### Point defects in crystals that contain aluminium: calculated outward shift of the neighbours, defect formation energy and maximum shift of a host atom

The table that follows reports the outward shift of the neighbours, defect formation energy and maximum shift of a host atom of 13 point defects in crystals that contain aluminium, each calculated with PBEsol in the unnamed plane-wave code.

| crystal | crystal structure | defect | mean outward shift of neighbours (Å) | defect formation energy (eV) | max. shift of a host atom (Å) |
|---|---|---|---|---|---|
| Al2Ga4P5N | C2 | Ga vacancy (next to 4 P), cell of 35 atoms | -0.3 | 4.0 | 0.6 |
| YAlO3 | Imma | Al-on-Y antisite, cell of 40 atoms | -0.3 | 3.6 | 0.5 |
| AlGaIn2SbAs3 | Pm | Sb-on-Al antisite, cell of 32 atoms | 0.3 | 1.9 | 0.3 |
| TiAl3O6 | R3 | Ti vacancy, cell of 39 atoms | 0.1 | 1.0 | 0.3 |
| Ta2NbAl12W | Pmmm | Al vacancy (site 6 of 6), cell of 31 atoms | -0.1 | 2.1 | 0.1 |
| Nb2Al3Ni | P6_3/mmc | Al-on-Ni antisite, cell of 36 atoms | 0.1 | 1.0 | 0.1 |
| AlP | wurtzite | Al vacancy, cell of 47 atoms | -0.1 | 4.0 | 0.1 |
| TaAlCu2 | P4/mmm | Al-on-Cu antisite, cell of 32 atoms | 0.0 | 0.1 | 0.1 |
| TiAl2 | Cmmm | Al vacancy (site 3 of 3), cell of 35 atoms | 0.0 | 1.9 | 0.1 |
| Al4NiPt3 | R3 | Ni vacancy, cell of 31 atoms | 0.0 | 1.2 | 0.1 |
| Ti3Ta3Al2C4 | P3m1 | Al vacancy (next to 6 Al and 6 Ti), cell of 47 atoms | 0.0 | 3.2 | 0.1 |
| AlIn5As6 | Cm | As-on-In antisite (site 1 of 5), cell of 36 atoms | 0.0 | 1.6 | 0.0 |
| Ga3AlAs4 | P-43m | Ga-on-Al antisite, cell of 64 atoms | 0.0 | 0.2 | 0.0 |

As a rule, though not without exceptions, a larger outward shift of the neighbours goes along with a lower defect formation energy in this set. Compare the Sb-on-Al antisite in AlGaIn2SbAs3 with the Al-on-Cu antisite in TaAlCu2. The outward shift of the neighbours is larger for the Sb-on-Al antisite in AlGaIn2SbAs3 (0.3 Å against 0.0 Å), but the defect formation energy of the Sb-on-Al antisite in AlGaIn2SbAs3 is higher (1.9 eV against 0.1 eV). The defects are neutral, and their energies refer to atoms exchanged with the pure elements.